For this exercise we take 9 crystals that contain lanthanum and tabulate their density and electronic permittivity. Every value was calculated with PBEsol, using VASP.

```
crystal,density (g/cm³),electronic relative permittivity
LaAlO3 (R-3c),6.58,4.75
Ba2LaTaO6 (C2/m),7.17,4.74
LaScO3 (P3m1),5.68,5.08
LaAlO3 (cubic perovskite),6.62,4.84
LaScO3 (R-3c),5.89,5.12
LiLaHfTiO6 (F-43m),6.30,5.57
LaLuMgO4 (I4mm),7.76,4.62
KLaHf2O6 (Fm-3m),7.68,4.91
LaLuO3 (R-3c),8.43,4.79
```

The density and the electronic permittivity broadly move in opposite directions: the crystals with a higher density are, for the most part, those with a lower electronic permittivity. Compare KLaHf2O6 with LaAlO3 (R-3c): KLaHf2O6 has the higher density, 7.68 g/cm³ as against 6.58 g/cm³, and yet its electronic permittivity (4.91) is higher than that of LaAlO3 (R-3c) (4.75). The highest density in the table belongs to LaLuO3, at 8.43 g/cm³, and the lowest to LaScO3 (P3m1), at 5.68 g/cm³. We cannot tell from such calculations whether every crystal here can be made, and some are known only on paper.